Computed values for cadmium-doped crystals: distance to the site's neighbours, substitution energy, change in volume per atom and maximum gap near the Fermi level

Below are the distance to the site's neighbours, substitution energy, change in volume per atom and maximum gap near the Fermi level of 7 cadmium-doped crystals. All values come from calculations with rVV10 in the unnamed code.

```
crystal      crystal structure                      defect  mean distance to neighbours (Å)  substitution energy (eV)  change in volume (%)  max. gap near the Fermi level (eV)
GeBi2Te4                  R-3m  Cd-doped, cell of 28 atoms                           3.1531                       0.3                −1.414                               0.616
Ge2Sb4Te7Se                 Cm  Cd-doped, cell of 28 atoms                           3.0848                      −0.2                −1.038                               0.227
SnS2                    P6_3mc  Cd-doped, cell of 54 atoms                           2.6859                       1.8                −0.840                               0.570
GeSb4Te6S                P-3m1  Cd-doped, cell of 48 atoms                           3.0998                      −0.1                −0.819                               0.316
As2S3                   P2_1/c  Cd-doped, cell of 40 atoms                           2.5936                       0.7                −0.127                               1.145
GaS                       R-3m  Cd-doped, cell of 28 atoms                           2.5685                       1.1                 0.864                               0.780
MoO3                    P2_1/m  Cd-doped, cell of 32 atoms                           2.2046                      10.3                 1.760                               1.083
```

No crystal in the table has a substitution energy above that of Cd-doped MoO3, which is 10.3 eV, and none has one below that of Cd-doped Ge2Sb4Te7Se, which is −0.2 eV. There is a general trend in the table. When the substitution energy is higher, the distance to the site's neighbours is in most cases smaller. An exception can be seen in Cd-doped GeBi2Te4 and Cd-doped Ge2Sb4Te7Se. With a substitution energy of 0.3 eV against −0.2 eV, Cd-doped GeBi2Te4 has the higher substitution energy, and still its distance to the site's neighbours is larger: 3.1531 Å against 3.0848 Å for Cd-doped Ge2Sb4Te7Se.